Crystals that contain chlorine and their calculated elastic constant C44 and mean nearest-neighbour distance

The following table reports calculated elastic constant C44 and mean nearest-neighbour distance for 6 crystals that contain chlorine. The calculations were made with PBEsol, and Quantum ESPRESSO 7.5 was used throughout.

```
crystal     structure  C44 (GPa)  mean nearest-neighbour distance (Å)
Li4NCl           R-3m      27.76                                2.067
Ba2NCl           R-3m      23.79                                2.897
Ba2SrCl6        P-62m      20.10                                3.065
Ba2PCl           R-3m      19.31                                3.193
LiCl      zinc blende      12.40                                2.356
RbCl        CsCl type       8.45                                3.362
```

As a rule, the mean nearest-neighbour distance and the elastic constant C44 move in opposite directions in this table, although individual crystals may depart from this. An exception is found in Ba2SrCl6 and LiCl. The mean nearest-neighbour distance of Ba2SrCl6 is larger (3.065 Å against 2.356 Å), but its elastic constant C44, at 20.10 GPa, is higher than that of LiCl, at 12.40 GPa. Of the crystals in the table, RbCl has the largest mean nearest-neighbour distance, at 3.362 Å, and Li4NCl the smallest, at 2.067 Å.